## Calculated minimum direct gaps of crystals of space group C2/m that contain oxygen

We calculated the minimum direct gaps of 6 crystals of space group C2/m that contain oxygen with G0W0@PBE, using VASP, and collect the results in the table below. Prior to these calculations, the crystal structures were relaxed with LDA. The mean atomic mass is determined by the composition and is therefore not an outcome of the calculations.

| crystal | mean atomic mass (u) | minimum direct gap (eV) |
|---|---|---|
| ZrHf3O8 | 63 | 5.52 |
| SiGeSn2O8 | 39 | 3.64 |
| Ge3SnO8 | 39 | 3.51 |
| HfSi3O8 | 33 | 5.71 |
| ZrTi3O8 | 30 | 3.37 |
| Si3GeO8 | 24 | 6.94 |

The minimum direct gap and the mean atomic mass vary largely independently of one another in the present data.